For 9 crystals of three elements, the net spin moment per atom and degree of spin polarisation near the Fermi level were computed with revPBE in SIESTA, and the results appear in the table. Before these calculations, the crystal structures had been relaxed with PBE. The column of mean atomic masses derived from the formulas, not from the calculations.

```
crystal            mean atomic mass (u)  net moment per atom (μB)  degree of spin polarisation (%)
LiMnO2 (R-3m)                     23.47                     0.999                             99.5
VGeO4 (Cmmm)                      31.26                     0.166                             97.2
VAuO2 (R-3m)                      69.98                     0.265                             87.2
AlCo2Cu (P4/mmm)                  52.10                     0.343                             72.1
FeNi6Pt (Fm-3m)                   75.39                     0.890                             71.4
MnCoPd2 (Cm)                      81.68                     1.588                             62.3
Co3Cu2Pt3 (R3m)                  111.14                     0.769                             50.9
Ni2Cu3Rh3 (R-3m)                  77.09                     0.317                             30.7
LaMn2Si2 (I4/mmm)                 60.99                     0.756                             22.9
```

- The highest degree of spin polarisation near the Fermi level belonged to LiMnO2 (99.5 %), the lowest to LaMn2Si2 (22.9 %).
- Crystals with a higher mean atomic mass mostly had a lower degree of spin polarisation near the Fermi level.
- The tendency did not hold for MnCoPd2 and LaMn2Si2. Although MnCoPd2 had the higher mean atomic mass, 81.68 u against 60.99 u, its degree of spin polarisation near the Fermi level was higher (62.3 % against 22.9 %).
- The 3 crystals that contain oxygen had a mean degree of spin polarisation near the Fermi level of 94.6 %, the rest one of 51.7 %.